### Calculated density of states near the Fermi level and elastic constant C13: crystals of space group P6_3/mmc

Here 6 crystals of space group P6_3/mmc are listed with density of states near the Fermi level and elastic constant C13. These values were calculated in VASP with PBEsol.

| crystal | DOS within 0.2 eV of the Fermi level (states/eV per atom) | C13 (GPa) |
|---|---|---|
| Zr2RuSi | 0.760 | 124.7 |
| LaZnPd2 | 0.430 | 67.1 |
| Li2Pt | 0.151 | 17.7 |
| Mg3Cd | 0.334 | 27.9 |
| Nb2AlN | 0.287 | 143.6 |
| WB2 | 0.122 | 200.8 |

The density of states near the Fermi level ranges from 0.122 states/eV per atom for WB2 to 0.760 states/eV per atom for Zr2RuSi. In this table the density of states near the Fermi level and the elastic constant C13 show no clear relation.